For 10 crystals that contain silicon, we calculated the minimum direct gaps with HSE06, using the unnamed code, and gathered the results in the table. The crystal structures were relaxed beforehand with PBEsol, a different method from the one used for these values. The mean atomic mass is not a calculated result. It follows directly from each crystal's formula.

| crystal | structure | mean atomic mass (u) | minimum direct gap (eV) |
|---|---|---|---|
| SiO2 | P2_1/c | 20 | 7.578 |
| SiO2 | P3_121 | 20 | 7.972 |
| Si3GeO8 | P3m1 | 24 | 6.591 |
| Si14SnC | P-42m | 33 | 0.669 |
| SnSiO4 | Cmmm | 35 | 3.998 |
| Si3Ge | P2_1/m | 39 | 0.820 |
| FeSi | P2_13 | 42 | 1.517 |
| TiNiSi | half-Heusler | 45 | 1.801 |
| Si14SnPb | P-42m | 45 | 0.427 |
| ZnSiSbP | I2_12_12_1 | 62 | 1.062 |

SiO2 (P3_121) has the largest minimum direct gap in the table, at 7.972 eV, and Si14SnPb the smallest, at 0.427 eV. Look down the table and a trend appears: crystals whose mean atomic mass is higher usually have a minimum direct gap that is smaller. The trend does not hold for TiNiSi and Si14SnC. With 45 u against 33 u, TiNiSi is the one whose mean atomic mass is higher, but its minimum direct gap is larger (1.801 eV against 0.669 eV). The 4 crystals that contain oxygen have a mean minimum direct gap of 6.535 eV, compared with 1.049 eV for the rest.